# Calculated values: minimum direct gap, mean nearest-neighbour distance and surface energy of films with (100) faces that contain selenium

Below are 15 films with (100) faces that contain selenium with their minimum direct gap, mean nearest-neighbour distance and surface energy. The values come from calculations with PBE, run in GPAW 26.7.0.

| crystal | crystal structure | film | minimum direct gap (eV) | mean nearest-neighbour distance (Å) | surface energy (J/m²) |
|---|---|---|---|---|---|
| ZnCd2Se3(100) | I-4m2 | 4.3 Å | 1.92 | 2.505 | 0.221 |
| KNaSe(100) | Pnma | 8.1 Å | 1.70 | 2.976 | 0.404 |
| Cs2Se3(100) | Cmc2_1 | 4.1 Å | 1.50 | 2.814 | 0.182 |
| GaInTeSe(100) | C2 | 4.2 Å | 1.49 | 2.672 | 0.124 |
| SnPbSe2(100) | P4/nmm | 4.3 Å | 1.45 | 2.813 | 0.145 |
| Cd5Te2Se3(100) | Imm2 | 9.0 Å | 1.35 | 2.667 | 0.225 |
| GeSe2(100) | Fdd2 | 12.7 Å | 1.17 | 2.374 | 0.255 |
| Sn2SeS(100) | Pmn2_1 | 4.1 Å | 1.07 | 2.657 | 0.192 |
| BiSbSe3(100) | Pnma | 11.6 Å | 1.06 | 2.718 | 0.038 |
| PdSeS(100) | Pca2_1 | 5.8 Å | 0.96 | 2.285 | 0.214 |
| In2SeS2(100) | C2 | 4.9 Å | 0.95 | 2.605 | 0.260 |
| TeSe(100) | C2 | 11.0 Å | 0.84 | 2.520 | 0.353 |
| Sn3TeSe2(100) | Immm | 4.4 Å | 0.75 | 2.818 | 0.121 |
| Na3AsSe4(100) | P-42_1c | 18.6 Å | 0.71 | 2.601 | 0.206 |
| Te5Se(100) | C2 | 5.8 Å | 0.62 | 2.963 | 0.338 |

The minimum direct gap ranges from 0.62 eV for Te5Se(100) to 1.92 eV for ZnCd2Se3(100). In this table, the mean nearest-neighbour distance does not clearly track the minimum direct gap. The mean nearest-neighbour distance of Cs2Se3(100) (2.814 Å) is close to that of Sn3TeSe2(100) (2.818 Å). The minimum direct gap, though, is 1.50 eV for Cs2Se3(100) and 0.75 eV for Sn3TeSe2(100).